We calculated the band gaps of 10 crystals that contain germanium. The method was HSE06, and the program was the unnamed code. All calculations start from structures that rVV10 had already relaxed. The mean atomic mass is not a calculated result. It follows directly from the chemical formula.

| crystal | band gap (eV) | mean atomic mass (u) |
|---|---|---|
| Ge2As2Te5 (P3m1) | 0.00 | 103.7 |
| Ga4GeTe7 (P-3m1) | 0.00 | 103.7 |
| Ge3Sn5Te4 (Cm) | 0.00 | 110.2 |
| Ge2Sb2Te5 (P-3m1) | 0.59 | 114.1 |
| GeSb2Te3Se (R3m) | 0.61 | 111.1 |
| Ge2TeSe (Pmc2_1) | 0.88 | 88.0 |
| GeSb2Te2S2 (R3m) | 0.97 | 90.8 |
| In3GeSbS7 (P3m1) | 1.10 | 63.6 |
| ZnGeO2 (P2_1/m) | 1.92 | 42.5 |
| GeSnO2 (Pmn2_1) | 2.09 | 55.8 |

7 crystals in the table contain tellurium. Their mean band gap is 0.44 eV. The remaining crystals average 1.70 eV. Band gap and mean atomic mass tend to move in opposite directions. Where the band gap is larger, the mean atomic mass is usually lower. GeSb2Te3Se and Ge2As2Te5 run against this trend. GeSb2Te3Se has the larger band gap (0.61 eV against 0.00 eV). Yet its mean atomic mass is higher, at 111.1 u against 103.7 u.